### A table of density and volume per atom for crystals of four elements

This table gives calculated values of density and volume per atom for 16 crystals of four elements. The calculations were done with WC in SIESTA. Only the mean atomic mass column was not calculated in this way: it is taken from the formula.

```
crystal	density (g/cm³)	volume per atom (Å³)	mean atomic mass (u)
AlCuC2O6 (R-3)	3.89	8.98	21.1
ZrHfGe2O8 (Pm)	6.84	10.99	45.2
GaGeBiTe4 (I-4m2)	6.79	30.12	123.1
LiGeBO4 (I-4)	3.61	10.14	22.1
GaIn3As3N (Pmm2)	5.76	23.51	81.6
K2Na2PCl (Pmn2_1)	1.88	28.07	31.8
Al3GaFeNi3 (P4mm)	6.72	11.82	47.8
MnFeCo3Ni3 (R-3m)	9.03	10.66	58.0
LaZn2GaAs (P4/nmm)	7.01	19.62	82.9
Ba2SnPbO6 (P4/mmm)	7.57	15.28	69.7
HfZnAu2S4 (I-42m)	7.20	22.08	95.8
LiTlSnSb2 (P-4m2)	5.58	34.11	114.7
MgZn2SeS2 (I-4m2)	3.78	21.83	49.7
BaHf2PbO6 (P4/mmm)	9.37	14.13	79.8
Al4B4As3P5 (P3m1)	3.28	16.80	33.2
SrCaAsBr (P4/mmm)	4.10	28.59	70.6
```

In most cases, a crystal whose volume per atom is larger also has a higher mean atomic mass. Compare K2Na2PCl with BaHf2PbO6. Although K2Na2PCl has the larger volume per atom of the two (28.07 Å³ and 14.13 Å³), its mean atomic mass of 31.8 u is lower than the 79.8 u of BaHf2PbO6. HfZnAu2S4 and MgZn2SeS2 have nearly the same volume per atom (22.08 Å³ and 21.83 Å³), but their mean atomic mass differs clearly: 95.8 u against 49.7 u.